## Calculated substitution energy and gap between filled and empty levels for point defects in crystals that contain bromine

The values of substitution energy and gap between filled and empty levels below were calculated, not measured. They cover 8 point defects in crystals that contain bromine and were obtained with PBEsol in GPAW.

```
crystal      crystal structure                                                              defect  substitution energy (eV)  gap between filled and empty levels (eV)
LiBr                  wurtzite                                          Cu-doped, cell of 36 atoms                     2.706                                     2.845
MoAsBr                       –                                   Cl-doped, sheet, cell of 36 atoms                    -0.589                                     0.727
Rb2SnBr6                 Fm-3m                                          Ba-doped, cell of 36 atoms                    -1.885                                     0.000
RbSn2AsBr2               P-6m2                                          Cl-doped, cell of 24 atoms                    -0.232                                     0.040
Pb2CBr2O3               P4/mbm                                          Cl-doped, cell of 32 atoms                    -0.195                                     2.748
Cs2BrCl                 P4/mmm  S-doped, +1.2% biaxial strain in the (001) plane, cell of 32 atoms                     3.241                                     0.000
SrLi4Se2Br2             P4/mmm                                          Cl-doped, cell of 36 atoms                     0.396                                     0.000
Sr2H2BrCl                 P4mm                                          Se-doped, cell of 24 atoms                     2.878                                     0.000
```

The substitution energy and the gap between filled and empty levels show no clear relation in this table.